For 11 films with (010) faces that contain phosphorus, surface energy and density of states near the Fermi level were calculated with PBE using GPAW and are tabulated below.

| crystal | crystal structure | film | surface energy (J/m²) | DOS within 0.2 eV of the Fermi level (states/eV per atom) |
|---|---|---|---|---|
| CoWP(010) | Pnma | 3.8 Å | 2.247 | 1.050 |
| CoReP(010) | Pnma | 3.8 Å | 2.186 | 1.018 |
| Zr2NiP(010) | P2_1/m | 7.3 Å | 1.985 | 0.928 |
| NbMnP(010) | Pnma | 7.2 Å | 2.460 | 0.922 |
| Nb3AsP2(010) | Imm2 | 5.1 Å | 2.436 | 0.921 |
| Cs2ZrAsP(010) | Immm | 10.7 Å | 0.228 | 0.903 |
| TiMoP2(010) | Imm2 | 6.6 Å | 2.195 | 0.752 |
| TaVP2(010) | Imm2 | 8.2 Å | 2.670 | 0.684 |
| TaNb5P6(010) | Imm2 | 15.1 Å | 2.656 | 0.423 |
| WP2(010) | Cmc2_1 | 11.2 Å | 1.403 | 0.380 |
| MoAsP(010) | Cmc2_1 | 11.6 Å | 0.958 | 0.344 |

Across the table, density of states near the Fermi level and surface energy vary without a clear relation. The density of states near the Fermi level ranges from 0.344 states/eV per atom for MoAsP(010) to 1.050 states/eV per atom for CoWP(010).